Below you'll find 12 films that contain chlorine with their ionisation energy, band gap and electron affinity. These are calculated values. The method was LDA, run in CP2K 2026.2. The crystal structures had been relaxed beforehand with PBEsol, a different method from the one used here.

```
crystal             crystal structure                               film  ionisation energy (eV)  band gap (eV)  electron affinity (eV)
Al2Ga2SbP2Cl3(100)                  –            10 Å, Sb at the surface                    5.22          1.225                     4.0
Cu2BrCl(010)                   Pmc2_1                              6.6 Å                    5.27          1.359                     3.9
NaAgCl2(110)                   P4/mmm                             11.0 Å                    5.30          1.130                     4.2
Al2Ga2P3Cl3(100)                    –             10 Å, P at the surface                    5.68          1.196                     4.5
Ag5Br2Cl3(100)                   Immm                              7.8 Å                    5.89          0.787                     5.1
Si3SnCl(100)                        –  13 Å, H-capped, Cl at the surface                    5.98          0.780                     5.2
KTlCl2(10-10)                   P-3m1                              3.7 Å                    6.02          3.256                     2.8
RbCl(001)                   rock salt                              9.8 Å                    6.21          4.574                     1.6
CsHClF(010)                      Ima2                              3.4 Å                    6.51          4.806                     1.7
K3Na2Cl5(010)                    Immm                              6.1 Å                    6.56          4.824                     1.7
Al2Ga2P2NCl3(100)                   –             10 Å, N at the surface                    6.64          2.010                     4.6
Rb2TiCl6(111)                   Fm-3m                             11.4 Å                    6.85          2.103                     4.7
```

The band gap of K3Na2Cl5(010) is the largest here, 4.824 eV. The band gap of Si3SnCl(100) is the smallest, 0.780 eV. Crystals with a larger electron affinity mostly have a smaller band gap. It is a tendency, not a strict rule. Rb2TiCl6(111) is one case that doesn't fit. Its electron affinity of 4.7 eV is larger than the 4.0 eV of Al2Ga2SbP2Cl3(100). Its band gap of 2.103 eV is larger than the 1.225 eV of Al2Ga2SbP2Cl3(100).